## Results for films with (100) faces that contain silver: work function and density of states near the Fermi level

Each of the 9 films with (100) faces that contain silver in the table was calculated with LDA in VASP, and the table gives the resulting work function and density of states near the Fermi level. The calculations start from structures that had previously been relaxed with PBE.

| crystal | crystal structure | film | work function (eV) | DOS within 0.2 eV of the Fermi level (states/eV per atom) |
|---|---|---|---|---|
| Y3Ag2(100) | – | 8 Å, Ag at the surface | 3.610 | 1.33 |
| Ag3Pd(100) | I4/mmm | 8.2 Å | 4.912 | 0.29 |
| Y3CuAg(100) | – | 8 Å, Cu at the surface | 3.485 | 1.39 |
| TiAg(100) | P4/nmm | 10.2 Å | 3.950 | 0.84 |
| Y3AgAu(100) | – | 8 Å, Au at the surface | 3.600 | 1.33 |
| Al5Cu5Ag3Ir2(100) | – | 8 Å, Ir at the surface | 4.725 | 0.42 |
| CuAgSb(100) | – | 8 Å, Ag at the surface | 4.798 | 0.40 |
| LaAl3Ag(100) | I4mm | 8.7 Å | 4.157 | 0.64 |
| LiY3Ag(100) | – | 8 Å, Li at the surface | 3.343 | 1.36 |

Of all the entries, Y3CuAg(100) reaches the highest density of states near the Fermi level and Ag3Pd(100) the lowest, with 1.39 states/eV per atom and 0.29 states/eV per atom respectively. In most pairs of crystals, the one with the higher density of states near the Fermi level has the smaller work function.

The tendency does not hold for Y3CuAg(100) and LiY3Ag(100). Although the density of states near the Fermi level of Y3CuAg(100) is higher (1.39 states/eV per atom compared with 1.36 states/eV per atom), its work function of 3.485 eV is larger than the 3.343 eV of LiY3Ag(100). Separating the table into crystals that contain yttrium and those that do not gives mean densities of states near the Fermi level of 1.35 states/eV per atom for the 4 in the first group and 0.52 states/eV per atom for the rest.